The minimum direct gaps in this table belong to 8 crystals that contain aluminium and result from calculations with PBE in GPAW. A separate PBEsol relaxation fixed the crystal structures before this step. The formula alone fixes the mean atomic mass, so this column does not come from the calculations.

| crystal | structure | minimum direct gap (eV) | mean atomic mass (u) |
|---|---|---|---|
| Al2In2BAs5 | Cm | 0.4 | 67 |
| Al6SbAs5 | Cm | 1.0 | 55 |
| Al3Ga3As4P2 | Cm | 1.2 | 54 |
| AlIn5P6 | P-4m2 | 1.0 | 66 |
| AlBN2 | P-4m2 | 3.1 | 16 |
| Y2Al3GaN6 | Cm | 2.6 | 34 |
| YAlO3 | I4/mcm | 3.7 | 33 |
| LuYAl2O6 | P3m1 | 2.8 | 41 |

In general, a larger minimum direct gap goes with a lower mean atomic mass in this table. Compare YAlO3 and AlBN2: the minimum direct gap is 3.7 eV for YAlO3 and 3.1 eV for AlBN2, while the mean atomic mass is 33 u and 16 u. So YAlO3 has the larger minimum direct gap but a higher mean atomic mass. If you average the minimum direct gap over the 3 crystals that contain arsenic, you get 0.9 eV. For the remaining crystals you get 2.6 eV. The minimum direct gap is largest for YAlO3, at 3.7 eV, and smallest for Al2In2BAs5, at 0.4 eV.